## Results for crystals of space group P3m1: band gap, effective electron mass and effective hole mass

The table below lists the band gap, effective electron mass and effective hole mass of 19 crystals of space group P3m1, calculated with PBE in GPAW. The mean atomic mass follows from the formula of each crystal, so it is not a calculated result.

```
crystal      band gap (eV)  electron mass (mₑ)  hole mass (mₑ)  mean atomic mass (u)
RbLiS2                1.18                0.51            1.05                    39
Cd8TeSe3S4            0.48                0.08            0.21                    87
ZnS                   2.01                0.17            0.38                    49
GaBSbP                0.64                0.42            0.22                    58
AlGa2As2P             0.82                0.06            0.13                    58
Mg2BeSeS2             2.52                0.26            0.58                    33
Mg6Te2SeS3            1.42                0.23            0.50                    48
CaZnCdTe3             0.86                0.10            0.45                   100
Mg3TeS2               1.19                0.23            0.43                    44
Al3InB2N6             1.02                0.49            0.73                    25
BeCdHgTe3             0.42                0.05            0.13                   117
ZnPbSe2               0.74                0.37            0.48                   108
Ti3CO8                2.69                1.31            1.78                    24
Mg8TeSe3S4            1.31                0.23            0.48                    43
Ga3AlAs4              0.41                0.03            0.09                    67
Mg4MnS5               0.69                2.16            0.63                    31
MgZn5Cd2Se8           0.88                0.09            0.36                    75
ZnHgPbTe3             0.57                0.18            0.25                   143
Ca3Se2S               2.06                0.59            0.68                    52
```

The largest effective electron mass in the table belongs to Mg4MnS5 and the smallest effective electron mass to Ga3AlAs4. The effective hole mass and the effective electron mass tend to move together in this table, although not every pair of crystals follows the pattern. Not every pair fits. Take CaZnCdTe3 (effective hole mass 0.45 mₑ, effective electron mass 0.10 mₑ) and GaBSbP (effective hole mass 0.22 mₑ, effective electron mass 0.42 mₑ): CaZnCdTe3 has the larger effective hole mass, yet its effective electron mass is smaller. The calculations say nothing about whether each of these crystals can be made. Some of them have so far existed only on paper.